**Table of formation energy and mean nearest-neighbour distance for crystals of space group R-3m that contain indium**

For 10 crystals of space group R-3m that contain indium, the formation energy and mean nearest-neighbour distance were calculated with PET-MAD-S 1.6 in UPET and collected in the table below. The mean atomic mass was worked out from the formula and was not part of the computed results.

| crystal | formation energy (eV/atom) | mean atomic mass (u) | mean nearest-neighbour distance (Å) |
|---|---|---|---|
| Sc6InN7 | -1.8982 | 34.47 | 2.246 |
| In2Ag3 | 0.0239 | 110.65 | 2.828 |
| In2CS | 0.2536 | 68.43 | 2.483 |
| ScInTe2 | -1.0209 | 103.74 | 3.049 |
| YInN2 | -1.0050 | 57.94 | 2.374 |
| Sc2AlInN4 | -1.3975 | 35.97 | 2.192 |
| YSc2In2N5 | -1.2518 | 47.85 | 2.304 |
| NaInF4 | -2.8959 | 35.63 | 2.172 |
| Li3In2 | -0.3810 | 50.09 | 2.858 |
| LiIn | -0.2481 | 60.88 | 3.010 |

A higher mean atomic mass tended to go with a larger mean nearest-neighbour distance in this table. An example that did not follow was In2Ag3 against LiIn. The mean atomic mass was 110.65 u for In2Ag3 and 60.88 u for LiIn, yet the mean nearest-neighbour distance of In2Ag3 (2.828 Å) was smaller than that of LiIn (3.010 Å).